The table below lists the volume per atom, minimum direct gap and formation energy of 10 crystals of space group Cmc2_1, as calculated with LDA in CP2K. Unlike the other columns, the mean atomic mass is determined by the formula alone and was not calculated.

```
crystal   volume per atom (Å³)  minimum direct gap (eV)  formation energy (eV/atom)  mean atomic mass (u)
Ag2SiTe3                  29.0                    0.571                      0.0046                 104.4
Si5Sn                     22.9                    0.345                      0.1929                  43.2
GaInSeS2                  22.5                    1.408                     −0.6958                  65.5
Si5Ge                     21.4                    0.475                      0.1162                  35.5
Ti2N2O                    15.8                    2.155                     −2.1231                  27.9
Ga3AsN2                   14.1                    1.358                     −0.4871                  52.0
GaIn2N3                   13.8                    0.378                     −0.3941                  56.9
Ge2N2O                    13.3                    3.434                     −0.9035                  37.9
Al2O3                     12.8                    4.316                     −3.2070                  20.4
Si2N2O                    11.6                    6.039                     −1.9638                  20.0
```

At the upper end of the range of minimum direct gaps stands Si2N2O with 6.039 eV, and at the lower end Si5Sn with 0.345 eV. As a rule, those crystals whose formation energy is higher have a minimum direct gap that is smaller. Not every crystal fits. Ag2SiTe3 has a higher formation energy than GaIn2N3 (0.0046 eV/atom against −0.3941 eV/atom), but a larger minimum direct gap (0.571 eV against 0.378 eV). A mean minimum direct gap of 3.986 eV is found for the 4 entries that contain oxygen, against 0.756 eV for the rest of the table.